## Crystals that contain sodium and their maximum zone-centre phonon frequency without LO shift and band gap

The table below lists maximum zone-centre phonon frequency without LO shift and band gap for 17 crystals that contain sodium. All values were calculated with PBEsol in VASP.

```
crystal        structure  max. phonon at Γ, no LO shift (cm⁻¹)  band gap (eV)
NaSn              P4/mmm                                180.18          0.000
NaHg2        cubic Laves                                140.53          0.000
Na3SbAs2I2          Fmm2                                261.69          0.000
NaGa4             I4/mmm                                250.41          0.000
NaCuSnN2           P-4m2                                422.25          0.000
Cs2K3NaTeO2        P-4m2                                414.97          0.205
Na2LiCuSe2         P-6m2                                460.48          0.291
NaLi5Bi2            P3m1                                367.62          0.503
NaCaSb            P4/nmm                                212.57          0.931
Na2HgSe2          I4/mmm                                256.56          1.000
NaNF6              Fm-3m                                699.84          1.773
KNaI2O8             R-3m                                843.08          2.170
NaNbO3               R3m                                617.48          2.244
Na3GaO3             C2/m                                670.69          2.374
NaNO2               Imm2                               1342.84          2.391
Na3BS3              C2/c                                797.05          2.474
NaSi2N3           Cmc2_1                               1100.80          4.221
```

Crystals with a larger band gap mostly have a higher maximum zone-centre phonon frequency without LO shift as well. It is a tendency, not a strict rule. NaCaSb and NaCuSnN2 go against this. NaCaSb has the larger band gap, 0.931 eV against 0.000 eV. Yet its maximum zone-centre phonon frequency without LO shift is lower, 212.57 cm⁻¹ against 422.25 cm⁻¹. Na2HgSe2 and Cs2K3NaTeO2 form a further exception. Na2HgSe2 has 1.000 eV for its band gap and Cs2K3NaTeO2 has 0.205 eV, so the band gap of Na2HgSe2 is larger. Even so, Na2HgSe2 has a maximum zone-centre phonon frequency without LO shift of 256.56 cm⁻¹, which is lower than the 414.97 cm⁻¹ of Cs2K3NaTeO2.